Numerical results for crystals that contain gallium: minimum direct gap and effective hole mass

Listed below are 15 crystals that contain gallium with their minimum direct gap and effective hole mass, calculated in GPAW 26.7.0 at the RPBE level. The geometries had been relaxed with PBE before the present calculations.

\begin{tabular}{lrrr}
\hline
crystal & structure & minimum direct gap (eV) & hole mass (mₑ) \\
\hline
Ga3As2P & P3m1 & 0.68 & 0.1 \\
GaInN2 & Cm & 0.42 & 0.2 \\
Ga5AsP4 & Imm2 & 1.39 & 0.2 \\
Al4GaAs5 & I-4 & 1.57 & 0.2 \\
Al3Ga3AsP5 & P1 & 1.74 & 0.3 \\
Al2GaAsP2 & Cm & 1.68 & 0.3 \\
GaCuPCl & R3m & 1.47 & 0.4 \\
Sc2GaN3 & Immm & 1.80 & 0.4 \\
Al3Ga5N8 & Cm & 2.66 & 0.5 \\
CsGaTeSe & Fmmm & 1.88 & 0.6 \\
ScAlGaInN4 & Cm & 2.05 & 0.6 \\
YAl2GaN4 & Cmmm & 2.07 & 0.6 \\
Al3GaS6 & R3 & 2.17 & 0.7 \\
ScGa2BP4 & Pm & 0.98 & 0.7 \\
AlGa3O6 & Cm & 2.59 & 3.4 \\
\hline
\end{tabular}

Of all entries, Al3Ga5N8 has the largest minimum direct gap (2.66 eV) and GaInN2 the smallest minimum direct gap (0.42 eV). In most cases, a larger minimum direct gap goes with a larger effective hole mass. Compared with ScGa2BP4, Sc2GaN3 has a larger minimum direct gap (1.80 eV against 0.98 eV) but an effective hole mass that is smaller (0.4 mₑ against 0.7 mₑ). This pair runs against the tendency. For the 8 crystals that contain aluminium, the mean minimum direct gap is 2.07 eV. The remaining entries average 1.23 eV.